For 13 crystals of four elements, we calculate the band gap and effective hole mass with PBE, running the calculations in SIESTA 5.4.2, and collect the results in the table below. Unlike the other columns, the mean atomic mass needs no calculation beyond the formula itself.

```json
[
  {"crystal": "Zn2Hg2SeS3", "structure": "R3m", "band gap (eV)": 0.413, "mean atomic mass (u)": 88.4, "hole mass (mₑ)": 0.1},
  {"crystal": "Mg4TeSeS2", "structure": "Imma", "band gap (eV)": 0.771, "mean atomic mass (u)": 46.0, "hole mass (mₑ)": 0.3},
  {"crystal": "Al5SbAs3P3", "structure": "Cm", "band gap (eV)": 0.402, "mean atomic mass (u)": 47.9, "hole mass (mₑ)": 0.4},
  {"crystal": "MgZn2CdO4", "structure": "P-42m", "band gap (eV)": 0.900, "mean atomic mass (u)": 41.4, "hole mass (mₑ)": 0.5},
  {"crystal": "TaAlPb2O6", "structure": "P4/mmm", "band gap (eV)": 1.534, "mean atomic mass (u)": 71.8, "hole mass (mₑ)": 0.5},
  {"crystal": "YSc3GaN5", "structure": "R3m", "band gap (eV)": 0.344, "mean atomic mass (u)": 36.4, "hole mass (mₑ)": 0.6},
  {"crystal": "ZrHfPb2O6", "structure": "I4/m", "band gap (eV)": 2.192, "mean atomic mass (u)": 78.0, "hole mass (mₑ)": 0.8},
  {"crystal": "NbTl6AsSe8", "structure": "P-43m", "band gap (eV)": 0.640, "mean atomic mass (u)": 126.6, "hole mass (mₑ)": 1.1},
  {"crystal": "LaLuAl2O6", "structure": "I-42m", "band gap (eV)": 3.873, "mean atomic mass (u)": 46.4, "hole mass (mₑ)": 1.1},
  {"crystal": "Ca2ZrTiO6", "structure": "Fm-3m", "band gap (eV)": 2.410, "mean atomic mass (u)": 31.5, "hole mass (mₑ)": 1.2},
  {"crystal": "HfSi2SnO8", "structure": "Cmmm", "band gap (eV)": 2.208, "mean atomic mass (u)": 40.1, "hole mass (mₑ)": 1.6},
  {"crystal": "Hf2SiSnO8", "structure": "Cmm2", "band gap (eV)": 2.575, "mean atomic mass (u)": 52.6, "hole mass (mₑ)": 2.0},
  {"crystal": "Y2AsPO8", "structure": "I-4m2", "band gap (eV)": 3.744, "mean atomic mass (u)": 34.3, "hole mass (mₑ)": 3.4}
]
```

Crystals with a larger effective hole mass mostly have a larger band gap as well. With an effective hole mass of 0.6 mₑ, YSc3GaN5 outranks Mg4TeSeS2 at 0.3 mₑ. Its band gap, however, comes out smaller: 0.344 eV for YSc3GaN5 against 0.771 eV for Mg4TeSeS2. Another exception involves NbTl6AsSe8 and TaAlPb2O6. The effective hole mass of NbTl6AsSe8 is larger, at 1.1 mₑ compared with 0.5 mₑ, but its band gap is smaller: 0.640 eV versus 1.534 eV. Split the table in two: 8 crystals contain oxygen and average an effective hole mass of 1.4 mₑ, and the remaining ones average 0.5 mₑ. Such calculations cannot tell whether all of these crystals can be made. A few of them exist only on paper.